Calculations with PBE in GPAW give the density of states near the Fermi level and formation energy of the 13 crystals of space group P3m1 listed in the table below.

| crystal | DOS within 0.2 eV of the Fermi level (states/eV per atom) | formation energy (eV/atom) |
|---|---|---|
| Si4GeSnC4 | 0.1 | 0.31 |
| Al2CuAg | 0.3 | -0.02 |
| InAgAuPd | 0.3 | -0.12 |
| Si2Pb3C3 | 0.3 | 0.86 |
| ZrTaNbSe6 | 0.4 | -0.60 |
| GaAuBi2 | 0.5 | 0.11 |
| NiPdBiSb | 0.6 | -0.24 |
| Co2RuMo3Si3 | 0.6 | -0.09 |
| ZrNbSiO6 | 0.6 | -2.37 |
| Ni2Ru2SiGe | 0.7 | -0.27 |
| Mo2Ge2SnC | 0.8 | 0.52 |
| TaCoRe | 1.0 | 0.06 |
| NiPt | 1.5 | -0.01 |

If one sorts the table by density of states near the Fermi level, the formation energy shows no clear pattern along the list. The 3 crystals that contain carbon have a mean formation energy of 0.56 eV/atom, the others one of -0.35 eV/atom. The formation energy spans a range from -2.37 eV/atom for ZrNbSiO6 up to 0.86 eV/atom for Si2Pb3C3.